### Computed volume per atom and density for a set of crystals of space group P4/mmm

The table below gives the volume per atom and density of 10 crystals of space group P4/mmm, as calculated with PET-MAD-S 1.6 in UPET.

| crystal | volume per atom (Å³) | density (g/cm³) |
|---|---|---|
| GaSnTe2 | 29.27 | 6.291 |
| KNb2BiO6 | 13.01 | 6.763 |
| YInN2 | 13.74 | 7.000 |
| Cu3Pd | 12.37 | 9.967 |
| Rb2AgBiCl6 | 32.02 | 3.633 |
| NaInO | 16.32 | 5.216 |
| LaYP2 | 25.41 | 4.734 |
| Al2TeSe | 20.94 | 5.164 |
| TaW2Mo3 | 16.17 | 14.315 |
| LiAg | 15.60 | 6.109 |

A tendency is apparent: the density is mostly lower in those crystals where the volume per atom is larger. The tendency does not hold for TaW2Mo3 and KNb2BiO6. With a volume per atom of 16.17 Å³, TaW2Mo3 lies above KNb2BiO6 at 13.01 Å³, yet the density of TaW2Mo3 is higher, with 14.315 g/cm³ against 6.763 g/cm³. The mean atomic mass of TaW2Mo3 is 139 u, while that of KNb2BiO6 is 53 u. This difference accounts for the higher density of TaW2Mo3, even though its volume per atom is larger. GaSnTe2 and NaInO also run counter to the general trend: with 29.27 Å³ against 16.32 Å³, GaSnTe2 has the larger volume per atom, while its density (6.291 g/cm³) is higher than that of NaInO (5.216 g/cm³). The higher density of GaSnTe2 compared with NaInO follows from its mean atomic mass. At 111 u against 51 u, this outweighs the larger volume per atom of GaSnTe2. Of the crystals in the table, Rb2AgBiCl6 has the largest volume per atom, at 32.02 Å³, and Cu3Pd the smallest, at 12.37 Å³. NaInO and TaW2Mo3 have nearly the same volume per atom (16.32 Å³ and 16.17 Å³) but clearly different values of density (5.216 g/cm³ and 14.315 g/cm³).